For 12 crystals with the rock-salt structure that contain nitrogen, the mean nearest-neighbour distance, elastic constant C44, maximum zone-centre phonon frequency without LO shift and Debye temperature were calculated with SevenNet-l3i5 in SevenNet. The values are collected in the following table.

| crystal | mean nearest-neighbour distance (Å) | C44 (GPa) | max. phonon at Γ, no LO shift (cm⁻¹) | elastic Debye temperature (K) |
|---|---|---|---|---|
| ThN | 2.5876 | 58.92 | 246.7 | 300 |
| LaN | 2.6536 | 66.43 | 131.7 | 328 |
| NbN | 2.2264 | 15.19 | 372.0 | 378 |
| VN | 2.0625 | 6.77 | 110.9 | 421 |
| HfN | 2.2686 | 91.47 | 438.7 | 430 |
| InN | 2.3553 | 91.89 | 263.3 | 453 |
| YN | 2.4605 | 111.90 | 228.7 | 575 |
| GaN | 2.1373 | 166.08 | 113.9 | 585 |
| ZrN | 2.3073 | 95.99 | 452.3 | 593 |
| TiN | 2.1255 | 125.99 | 485.6 | 800 |
| ScN | 2.2553 | 145.97 | 302.7 | 838 |
| AlN | 2.0318 | 272.53 | 383.5 | 1069 |

Crystals with a higher Debye temperature tend to have a higher elastic constant C44 as well. The trend does not hold for VN and ThN. Although the Debye temperature of VN is higher, at 421 K compared with 300 K, its elastic constant C44 is lower: 6.77 GPa against 58.92 GPa.

The trend also fails for TiN relative to GaN. Although the Debye temperature of TiN, at 800 K, is higher than the 585 K of GaN, the elastic constant C44 of TiN is lower, with 125.99 GPa compared with 166.08 GPa. Along AlN 272.53 GPa, GaN 166.08 GPa, InN 91.89 GPa, where only one element changes down its group, the elastic constant C44 decreases throughout.